# Calculated minimum direct gaps of crystals that contain selenium

Calculations with PBEsol in FLEUR MaX-R8.1 supply the minimum direct gaps of 14 crystals that contain selenium, and these values make up the table below. The mean atomic mass in the table is not a result of the calculations. It follows directly from the chemical formula.

```
crystal    structure  minimum direct gap (eV)  mean atomic mass (u)
MgZn2Se3        P3m1                      1.4                 65.33
Zn4SeS3        P-43m                      1.8                 54.58
CaSe        P6_3/mmc                      2.5                 59.52
ZnCd2Se3        P3m1                      0.5                 87.85
InTlSe2       I4/mcm                      0.4                119.29
KLiSe         P4/nmm                      2.6                 41.67
LaAlSe3        I-4m2                      0.3                 80.56
MgZnTeSe        P3m1                      1.6                 74.06
BaSe3        P-42_1m                      1.0                 93.56
Mg2SeS         P-4m2                      2.7                 39.91
Zn4SeS3         P3m1                      1.6                 54.58
KInSe2         P-4m2                      0.9                 77.97
Na3CaYSe4      P-43m                      2.7                 57.09
Bi2SeO2       I4/mmm                      1.4                105.79
```

A higher mean atomic mass is generally accompanied by a smaller minimum direct gap in this table. One exception is Bi2SeO2. Its mean atomic mass of 105.79 u exceeds the 80.56 u of LaAlSe3, while its minimum direct gap, at 1.4 eV, is larger than that of LaAlSe3, at 0.3 eV.